**Table of formation energy and mean nearest-neighbour distance for crystals that contain gallium**

For 6 crystals that contain gallium, the table gives the formation energy and mean nearest-neighbour distance as we calculate them with PET-OMAD-S, using UPET.

```
crystal            formation energy (eV/atom)  mean nearest-neighbour distance (Å)
Ga2CdAs2 (Cmmm)                        0.0975                               2.6743
Ga2SbN (P3m1)                         −0.1162                               2.2455
Al3Ga2Sb5 (R3m)                       −0.1198                               2.6530
GaIn3Sb2As2 (R3m)                     −0.1329                               2.6460
Ga4SbAs3 (R3m)                        −0.2431                               2.4718
Ga4InBN6 (Cm)                         −0.4307                               1.8323
```

Ga4InBN6 gives the lowest formation energy we find in this table, −0.4307 eV/atom, while Ga2CdAs2 gives the highest formation energy, 0.0975 eV/atom. The mean nearest-neighbour distance tends to rise with the formation energy: where the formation energy is higher, the mean nearest-neighbour distance is mostly larger too. Ga2SbN and GaIn3Sb2As2 go against this tendency: Ga2SbN has the higher formation energy (−0.1162 eV/atom against −0.1329 eV/atom), yet its mean nearest-neighbour distance is smaller, 2.2455 Å against 2.6460 Å.